# Calculated density of states near the Fermi level and volume per atom of crystals of four elements

Below are 13 crystals of four elements with their density of states near the Fermi level and volume per atom. We computed them with PBE, using Quantum ESPRESSO.

```
crystal	DOS within 0.2 eV of the Fermi level (states/eV per atom)	volume per atom (Å³)
TiTaNbN3 (P3m1)	0.436	10.394
ZrHfTaO6 (P3m1)	0.689	10.856
NaAgH2O2 (Pm)	0.042	11.484
Ti2Mo2CN (Pm)	0.586	12.326
Ba2MnCrO6 (P4/mmm)	0.457	12.364
FeCoNiPd (Pmmm)	0.774	12.369
SrNb2PbO6 (P4/mmm)	0.326	13.519
RbKCo2F6 (Fm-3m)	1.536	14.106
Pd4Ir2SiGe2 (Pm)	0.413	15.309
ZnGeAsN (P3m1)	0.537	17.279
TaV2MoSe6 (R3)	0.609	19.957
NbSnTe2Se2 (P2/m)	0.470	29.205
AlInSbAs (R3m)	0.469	29.668
```

Sorted by volume per atom, the crystals show no clear pattern in density of states near the Fermi level.